# Crystals of space group I4/m: elastic constant C13, elastic constant C11 and bulk modulus

The table lists the elastic constant C13, elastic constant C11 and bulk modulus of 9 crystals of space group I4/m. All values were calculated with PBEsol in the unnamed code.

| crystal | C13 (GPa) | C11 (GPa) | bulk modulus (GPa) |
|---|---|---|---|
| TaPt4 | 237.4 | 410.80 | 287.25 |
| CrPt4 | 203.6 | 405.57 | 259.79 |
| Mg4VO5 | 84.1 | 325.82 | 166.36 |
| Nb5Se4 | 82.5 | 183.51 | 127.60 |
| ThIn4C4 | 56.6 | 205.44 | 126.72 |
| Ba4SrO5 | 48.6 | 136.10 | 78.99 |
| ZrO2 | 45.9 | 165.64 | 104.78 |
| Sn4S5 | 29.6 | 93.61 | 53.16 |
| Y4ScAs5 | 25.6 | 184.48 | 84.36 |

Of all crystals listed, TaPt4 has the highest bulk modulus (287.25 GPa). Sn4S5 has the lowest bulk modulus (53.16 GPa). The elastic constant C13 generally increases with the bulk modulus. This holds for most, though not necessarily all, of the crystals. An example against the trend is ZrO2. Its bulk modulus of 104.78 GPa exceeds the 78.99 GPa of Ba4SrO5. Its elastic constant C13 of 45.9 GPa is nonetheless lower than that of Ba4SrO5, which is 48.6 GPa.